# Table of change in volume per atom and distance to the site's neighbours for point defects in crystals that contain oxygen

The values below are change in volume per atom and distance to the site's neighbours of 8 point defects in crystals that contain oxygen, computed with MACE-MPA-0 as implemented in MACE.

```json
[
  {"crystal": "LaBi2BrO4", "crystal structure": "P4/mmm", "defect": "25% Sn", "change in volume (%)": -2.892, "mean distance to neighbours (Å)": 2.132},
  {"crystal": "Gd2BiO2", "crystal structure": "I4/mmm", "defect": "10% F", "change in volume (%)": -0.516, "mean distance to neighbours (Å)": 2.400},
  {"crystal": "CaTa2PbO6", "crystal structure": "I-42m", "defect": "16.7% N", "change in volume (%)": -0.444, "mean distance to neighbours (Å)": 1.981},
  {"crystal": "MgZn2O3", "crystal structure": "Cm", "defect": "8.33% Ga", "change in volume (%)": 0.444, "mean distance to neighbours (Å)": 1.898},
  {"crystal": "BeO", "crystal structure": "wurtzite", "defect": "12.5% Li, +2.4% biaxial strain in the (0001) plane", "change in volume (%)": 2.093, "mean distance to neighbours (Å)": 1.840},
  {"crystal": "MgO", "crystal structure": "rock salt", "defect": "6.25% F", "change in volume (%)": 2.395, "mean distance to neighbours (Å)": 2.240},
  {"crystal": "Al2O3", "crystal structure": "R-3c", "defect": "Lu-doped, cell of 40 atoms", "change in volume (%)": 3.299, "mean distance to neighbours (Å)": 2.137},
  {"crystal": "Ca2CuO3", "crystal structure": "Immm", "defect": "S-doped, cell of 30 atoms", "change in volume (%)": 6.250, "mean distance to neighbours (Å)": 2.165}
]
```

Sorting by distance to the site's neighbours gives no clear order in change in volume per atom. In distance to the site's neighbours, LaBi2BrO4 with 25% Sn and Lu-doped Al2O3 are close, at 2.132 Å and 2.137 Å, yet in change in volume per atom they are well apart, at −2.892 % and 3.299 %. Of all entries, Gd2BiO2 with 10% F has the largest distance to the site's neighbours, 2.400 Å, and BeO with 12.5% Li the smallest, 1.840 Å.